# Films with (11-20) faces: calculated band gap, ionisation energy and electron affinity

For 8 films with (11-20) faces, the band gap, ionisation energy and electron affinity were calculated with vdW-DF-cx using SIESTA, and the results are collected in the following table. Before these calculations, the structures were relaxed with a different method, r2SCAN.

\begin{tabular}{lrrrrr}
\hline
crystal & crystal structure & film & band gap (eV) & ionisation energy (eV) & electron affinity (eV) \\
\hline
GaInP2(11-20) & P3m1 & 4.0 Å & 1.88 & 5.500 & 3.6 \\
SiGeSn(11-20) & P3m1 & 6.2 Å, H-capped & 1.42 & 4.632 & 3.2 \\
ScAl3N4(11-20) & P3m1 & 8.0 Å & 2.54 & 4.861 & 2.3 \\
InP(11-20) & wurtzite & 4.2 Å & 2.01 & 5.531 & 3.5 \\
Al2GaIn2As5(11-20) & R3m & 6.2 Å & 0.50 & 5.113 & 4.6 \\
MgZnSeS(11-20) & R3m & 6.0 Å & 2.81 & 5.916 & 3.1 \\
GaBN2(11-20) & P3m1 & 7.2 Å & 2.07 & 5.227 & 3.2 \\
Al4SbAs2P(11-20) & P3m1 & 10.2 Å & 1.15 & 4.907 & 3.8 \\
\hline
\end{tabular}

Sorting the crystals by electron affinity reveals a general tendency for the band gap to be smaller where the electron affinity is larger. Comparing InP(11-20) with SiGeSn(11-20) shows a departure from the tendency: InP(11-20) has the larger electron affinity (3.5 eV versus 3.2 eV) but the larger band gap (2.01 eV versus 1.42 eV). The two ends of the range in band gap are marked by MgZnSeS(11-20), with 2.81 eV, and by Al2GaIn2As5(11-20), with 0.50 eV. Taking the 3 crystals that contain aluminium as one group, their mean band gap comes to 1.40 eV, against 2.04 eV for all other crystals in the table.